In a series of UPET calculations with PET-OMat-S, the minimum optical phonon frequency, elastic constant C11 and elastic constant C33 were determined for 13 crystals of three elements, and the table summarizes the outcome.

```
crystal   structure  min. optical phonon at Γ (cm⁻¹)  C11 (GPa)  C33 (GPa)
VZn2Au       P4/mmm                            64.17     215.77        148
Ta6Si2B       P-62m                            69.55     375.86        313
ZnCdF4       I4_1/a                            62.85     123.34         99
Al9Ni2Pt     P4/mmm                            38.32     193.46        195
GaInS3          R3c                            57.03     117.77        103
HfCo2Si      P4/mmm                           120.44     235.55        311
MgAu2C2       P-3m1                          -122.49     155.45        141
SiSn2Pb5       P3m1                            12.09      38.94         46
Ta2AlC          R3m                           129.46     332.83        300
Co2AuSn      P4/mmm                            86.66     229.10        176
Al3Cu2Rh     P4/mmm                           110.87     146.73        197
CuAuSn2        P3m1                            31.83      93.77        128
Nb2CrN3      I4/mmm                          -144.90     422.80        473
```

The elastic constant C33 spans a range from 46 GPa for SiSn2Pb5 up to 473 GPa for Nb2CrN3. The elastic constant C11 and the elastic constant C33 broadly rise together: crystals whose elastic constant C11 is higher usually also have a higher elastic constant C33. One pair that departs from this trend is VZn2Au and Al3Cu2Rh. Although the elastic constant C11 of VZn2Au is higher (215.77 GPa compared with 146.73 GPa), its elastic constant C33 of 148 GPa is lower than the 197 GPa found for Al3Cu2Rh.

As recorded in the phonon table that follows, imaginary frequencies are written as negative values. Whenever one appears, the structure cannot be regarded as stable in its present form.